**Calculated transverse speed of sound, elastic constant C13, volume per atom and density for crystals that contain aluminium**

The table lists transverse speed of sound, elastic constant C13, volume per atom and density for 18 crystals that contain aluminium. All values were calculated at the PBEsol level with VASP.

| crystal | transverse speed of sound (km/s) | C13 (GPa) | volume per atom (Å³) | density (g/cm³) |
|---|---|---|---|---|
| Al2GaInSb4 (R3m) | 2.3 | 27.2 | 30.415 | 4.95 |
| SrHfAl2O6 (P4/mmm) | 4.5 | 110.2 | 9.917 | 6.97 |
| AlNi2Cu (P4/mmm) | 3.4 | 161.6 | 11.160 | 7.73 |
| LuAl3O6 (R3) | 4.2 | 102.8 | 9.483 | 6.16 |
| AlIn3SbAs3 (P3m1) | 2.2 | 30.3 | 28.378 | 5.25 |
| Al4CN2O (I-42m) | 5.6 | 139.7 | 10.851 | 3.14 |
| HfAl2 (P6/mmm) | 3.0 | 77.9 | 17.282 | 7.45 |
| YAl2InO6 (P-3m1) | 4.1 | 146.8 | 11.299 | 5.20 |
| TaAl2Ru3 (P4/mmm) | 3.4 | 146.2 | 14.033 | 10.61 |
| AlGa2In2Sb5 (I-4m2) | 2.2 | 36.1 | 31.052 | 5.37 |
| Nb2Al3Pt (P6_3/mmc) | 3.6 | 118.8 | 15.387 | 8.31 |
| LuAlO3 (R3m) | 3.4 | 154.7 | 11.318 | 7.33 |
| YSc2AlN4 (R-3m) | 5.3 | 98.2 | 11.232 | 4.84 |
| ScAl3C3 (P6_3/mmc) | 6.5 | 71.6 | 11.518 | 3.34 |
| AlGaO3 (R3m) | 4.5 | 107.7 | 9.586 | 5.01 |
| Al4SbP3 (R3m) | 3.5 | 41.9 | 22.506 | 2.98 |
| AlGaIn2Se6 (P-6m2) | 1.9 | 36.4 | 24.340 | 5.46 |
| AlB2P3 (I-4m2) | 5.8 | 77.2 | 14.207 | 2.76 |

Elastic constant C13: maximum 161.6 GPa for AlNi2Cu, minimum 27.2 GPa for Al2GaInSb4. In most cases, the larger the volume per atom, the lower the elastic constant C13. One exception: volume per atom is 11.318 Å³ for LuAlO3 and 9.483 Å³ for LuAl3O6, while elastic constant C13 is 154.7 GPa for LuAlO3 and 102.8 GPa for LuAl3O6, so the elastic constant C13 of LuAlO3 is higher despite its larger volume per atom. Mean elastic constant C13: 33.9 GPa for the 4 crystals that contain antimony, 110.7 GPa for the rest. Similar volume per atom does not imply similar elastic constant C13: TaAl2Ru3 has 14.033 Å³ and 146.2 GPa, AlB2P3 has 14.207 Å³ and 77.2 GPa.